# Calculated mean nearest-neighbour distance and minimum direct gap for crystals that contain oxygen

We now look at 6 crystals that contain oxygen. Their mean nearest-neighbour distance and minimum direct gap, as given below, come from HSE06 calculations carried out in VASP.

| crystal | structure | mean nearest-neighbour distance (Å) | minimum direct gap (eV) |
|---|---|---|---|
| InAgO2 | P6_3/mmc | 2.108 | 2.538 |
| AlBiO3 | R3c | 1.947 | 4.217 |
| ZrO2 | Pca2_1 | 2.066 | 5.713 |
| MgO2 | Pa-3 | 1.672 | 6.636 |
| SiO2 | C2/m | 1.764 | 8.167 |
| BeO | rock salt | 1.804 | 10.795 |

The largest mean nearest-neighbour distance in the table belongs to InAgO2 (2.108 Å). The smallest mean nearest-neighbour distance belongs to MgO2 (1.672 Å). Crystals with a larger minimum direct gap mostly have a smaller mean nearest-neighbour distance, although this is a tendency rather than a strict rule. Compare BeO with MgO2. Although the minimum direct gap of BeO (10.795 eV) is larger than that of MgO2 (6.636 eV), the mean nearest-neighbour distance of BeO (1.804 Å) is larger than that of MgO2 (1.672 Å).